Calculated density of states near the Fermi level and work function of films with (001) faces

Table below has 15 films with (001) faces. Columns: density of states near the Fermi level and work function. All values calculated with RPBE in SIESTA. Before these runs, all structures were relaxed with PBE.

```
crystal,crystal structure,film,DOS within 0.2 eV of the Fermi level (states/eV per atom),work function (eV)
Al3Ag2(001),C2/m,10.0 Å,0.401,3.9
NiO(001),rock salt,4.2 Å,0.347,4.0
WMo6(001),C2/m,15.7 Å,0.785,3.1
FeNi(001),Cccm,6.2 Å,1.009,3.6
Al2Co(001),P2/m,19.0 Å,0.597,4.1
MnSi(001),P2_13,9.0 Å,0.564,4.0
NiSi(001),Pnma,5.6 Å,0.640,4.1
SrAg2Hg(001),Cmcm,11.3 Å,0.457,2.9
HfC(001),rock salt,7.0 Å,0.157,3.5
Fe(001),bcc,8.5 Å,0.908,3.2
HfN(001),rock salt,13.6 Å,0.274,1.8
Ta2NbC3(001),Immm,9.5 Å,0.378,3.7
LaMnSi2(001),Cmcm,8.1 Å,0.638,3.2
PdSe2(001),Pa-3,12.5 Å,0.452,4.8
HfTi2N3(001),Immm,4.6 Å,0.534,3.0
```

Largest value of work function is for PdSe2(001) (4.8 eV). Smallest is for HfN(001) (1.8 eV). No clear link between density of states near the Fermi level and work function in this table.